We run PET-OMat-S calculations in UPET 0.3.1 on 12 films with (001) faces and collect their mean nearest-neighbour distance and surface energy in the table below.

| crystal | crystal structure | film | mean nearest-neighbour distance (Å) | surface energy (J/m²) |
|---|---|---|---|---|
| V(001) | bcc | 5.9 Å | 2.5210 | 2.5 |
| NiCu(001) | P4/nmm | 7.0 Å | 2.4821 | 1.7 |
| Y(001) | fcc | 5.0 Å | 3.4555 | 0.8 |
| CoSi(001) | P2_13 | 8.8 Å | 2.2951 | 1.9 |
| Ta2NbC3(001) | I4/mmm | 13.4 Å | 2.1944 | 1.1 |
| HfTa2C3(001) | Cmcm | 9.0 Å | 2.1900 | 1.3 |
| Zn2Cu3(001) | Immm | 20.0 Å | 2.5585 | 1.6 |
| FeNi2(001) | P2/m | 6.0 Å | 2.4707 | 2.2 |
| Co3B(001) | Pnma | 10.9 Å | 1.9961 | 2.7 |
| TiCu(001) | P4/nmm | 5.9 Å | 2.5782 | 2.4 |
| RuSi(001) | P2_13 | 7.0 Å | 2.4384 | 2.1 |
| Zn2Cu5(001) | C2/m | 17.5 Å | 2.5324 | 1.5 |

Sorting by surface energy doesn't sort the crystals by mean nearest-neighbour distance in any clear way. If we scan the mean nearest-neighbour distance column, Y(001) comes out on top and Co3B(001) ends up at the bottom.